**Maximum shift of a host atom and defect formation energy of point defects in crystals that contain gallium**

The 14 point defects in crystals that contain gallium in this table are compared by maximum shift of a host atom and defect formation energy. The calculations used PET-OMat-S and were run in UPET.

```
crystal	crystal structure	defect	max. shift of a host atom (Å)	defect formation energy (eV)
Ga5InAs6	P3m1	Li interstitial, cell of 37 atoms	0.083	-0.3
Al7Ga	Cmmm	Ga vacancy, cell of 31 atoms	0.134	0.4
GaCu3	P6_3/mmc	Cu-on-Ga antisite, cell of 24 atoms	0.021	0.5
Al2GaInO6	R3	In-on-Ga antisite, cell of 40 atoms	0.162	1.0
GaInAsP	R3m	In-on-As antisite, −0.75% biaxial strain in the (0001) plane, cell of 28 atoms	0.140	2.2
GaBP2	P3m1	B interstitial, cell of 37 atoms	0.872	2.2
AlGa2As3	P3m1	Al-on-As antisite (site 5 of 6), cell of 36 atoms	0.046	2.2
GaP	wurtzite	P vacancy, cell of 35 atoms	0.138	2.3
Ga2PN	P3m1	Ga vacancy (site 4 of 6), cell of 35 atoms	0.460	2.7
AlGa5Sb2As4	Cm	Ga vacancy (site 4 of 5), cell of 23 atoms	0.165	2.8
AlGaPN	Pmm2	Al vacancy, cell of 31 atoms	0.635	3.9
AlGa3P2N2	Cm	Al vacancy, cell of 31 atoms	0.584	4.1
Ga2O3	R-3c	O interstitial, cell of 41 atoms	0.735	5.9
Al5GaN6	Cm	Al interstitial, cell of 25 atoms	1.924	6.8
```

The maximum shift of a host atom ranges from 0.021 Å for the Cu-on-Ga antisite in GaCu3 to 1.924 Å for the Al interstitial in Al5GaN6. With some exceptions, the crystals with higher defect formation energies are also those with larger maximum shifts of a host atom. The tendency does not hold for the Ga vacancy in AlGa5Sb2As4 and the B interstitial in GaBP2. The defect formation energy of the Ga vacancy in AlGa5Sb2As4, 2.8 eV, is higher than that of the B interstitial in GaBP2, 2.2 eV, but its maximum shift of a host atom, 0.165 Å, is smaller than the 0.872 Å of the B interstitial in GaBP2. Of the crystals in the table, 4 contain nitrogen. Their mean maximum shift of a host atom is 0.901 Å, against 0.250 Å for the remaining crystals.

All defects considered are neutral. Their energies are given for atoms exchanged with the pure elements.